**Crystals of two elements: volume per atom, density of states near the Fermi level and density**

Logged here are 12 crystals of two elements with their volume per atom, density of states near the Fermi level and density, computed at the PW91 level using GPAW 26.7.0. Mean atomic masses are worked out from the formulae alone and are not part of the computed results.

| crystal | volume per atom (Å³) | mean atomic mass (u) | DOS within 0.2 eV of the Fermi level (states/eV per atom) | density (g/cm³) |
|---|---|---|---|---|
| MgAl (R-3m) | 19.59 | 25.64 | 0.415 | 2.17 |
| Li3Pb (Fm-3m) | 18.80 | 57.00 | 0.332 | 5.03 |
| TiGe (P6_3/mmc) | 21.61 | 60.25 | 0.293 | 4.63 |
| VSi3 (Pm-3n) | 13.67 | 33.80 | 0.545 | 4.10 |
| TaSi (Cmmm) | 15.90 | 104.52 | 0.419 | 10.91 |
| LaZn (CsCl type) | 26.53 | 102.14 | 1.064 | 6.39 |
| ZnAu (CsCl type) | 16.23 | 131.18 | 0.238 | 13.42 |
| Ge3C (P3m1) | 19.36 | 57.48 | 0.274 | 4.93 |
| Li3Ga (Fm-3m) | 16.24 | 22.64 | 0.400 | 2.31 |
| HfSi (Cmmm) | 17.85 | 103.29 | 0.472 | 9.61 |
| RuSi2 (fluorite) | 15.38 | 52.41 | 0.770 | 5.66 |
| SrCd (CsCl type) | 33.31 | 100.02 | 0.747 | 4.99 |

The highest density of states near the Fermi level in the table belongs to LaZn (1.064 states/eV per atom), and the lowest to ZnAu (0.238 states/eV per atom). Density of states near the Fermi level and density do not appear to be connected in any clear way across these crystals.